### Crystals of three elements: calculated minimum direct gap and effective electron mass

For 10 crystals of three elements, we calculated the minimum direct gap and effective electron mass with rev-vdW-DF2, using Quantum ESPRESSO. The results are collected in the table below. The mean atomic mass is given for reference and follows from the formula, not from the calculations.

```
crystal	minimum direct gap (eV)	mean atomic mass (u)	electron mass (mₑ)
WTeSe (Pnnm)	0.9	130.14	0.4
Ba3SnI8 (P3m1)	1.9	128.83	0.5
ZnSn7Se8 (Cm)	0.4	95.51	0.8
W4SeS7 (P3m1)	1.4	86.56	0.6
CrHg2O4 (C2/c)	1.2	73.88	0.7
SrSn3O4 (Cm)	0.9	63.47	0.7
ZnSn3O4 (R3m)	1.5	60.69	0.6
GeSnF4 (P4/nmm)	2.9	44.56	1.2
In2B3N5 (Fmm2)	2.5	33.21	0.6
As3H5O10 (P-1)	3.2	21.66	0.5
```

For these crystals, knowing the effective electron mass says little about the mean atomic mass. A mean effective electron mass of 0.8 mₑ is found for the 5 crystals that contain tin, compared with 0.6 mₑ for the rest. The effective electron mass ranges from 0.4 mₑ for WTeSe to 1.2 mₑ for GeSnF4.